**Change in volume per atom and gap between filled and empty levels calculated for point defects in crystals that contain oxygen**

The following table reports calculated change in volume per atom and gap between filled and empty levels for 8 point defects in crystals that contain oxygen, obtained with HSEsol in the unnamed plane-wave code.

| crystal | crystal structure | defect | change in volume (%) | gap between filled and empty levels (eV) |
|---|---|---|---|---|
| Y2Si2O7 | C2/m | 10% Sc | -1.36 | 6.6 |
| BiFeO3 | R3c | Cu-doped, cell of 40 atoms | -0.97 | 2.1 |
| Ta2O5 | Cmmm | 10% H | -0.27 | 0.1 |
| Ca2Nb2O7 | Fd-3m | Na-doped, cell of 44 atoms | 0.09 | 1.0 |
| LiNbO3 | R3c | 7.14% Cu | 0.50 | 3.0 |
| ZrO2 | P2_1/c | Sb-doped, cell of 48 atoms | 0.58 | 1.1 |
| KNbO3 | Amm2 | N-doped, cell of 40 atoms | 0.69 | 1.7 |
| YVO4 | I4_1/a | S-doped, cell of 24 atoms | 4.67 | 2.8 |

The change in volume per atom ranges from -1.36 % for Y2Si2O7 with 10% Sc to 4.67 % for S-doped YVO4. We find no evident connection between the change in volume per atom and the gap between filled and empty levels for this set of crystals.